Calculated mean nearest-neighbour distance, band gap, lattice parameter b and lattice parameter c of crystals of space group Cmm2

Calculations with r2SCAN+D3(BJ) in GPAW 26.7.0 supply the mean nearest-neighbour distance, band gap, lattice parameter b and lattice parameter c of 6 crystals of space group Cmm2, and these values make up the table below.

| crystal | mean nearest-neighbour distance (Å) | band gap (eV) | b (Å) | c (Å) |
|---|---|---|---|---|
| AlGa3As2P2 | 2.389 | 1.625 | 7.8520 | 5.556 |
| ZnCdB4H16 | 1.280 | 4.358 | 8.1191 | 5.608 |
| MgCdB4H16 | 1.289 | 5.108 | 8.3040 | 5.623 |
| ZnCd3Se2S2 | 2.445 | 1.390 | 8.3023 | 5.844 |
| MgCd3Se2S2 | 2.513 | 1.769 | 8.3819 | 5.916 |
| Na3LiBr2Cl2 | 2.534 | 4.974 | 8.8915 | 6.032 |

In most cases, the crystals whose lattice parameter c is larger are also those whose lattice parameter b is larger. One exception is ZnCd3Se2S2. Its lattice parameter c of 5.844 Å exceeds the 5.623 Å of MgCdB4H16, while its lattice parameter b, at 8.3023 Å, is smaller than that of MgCdB4H16, at 8.3040 Å.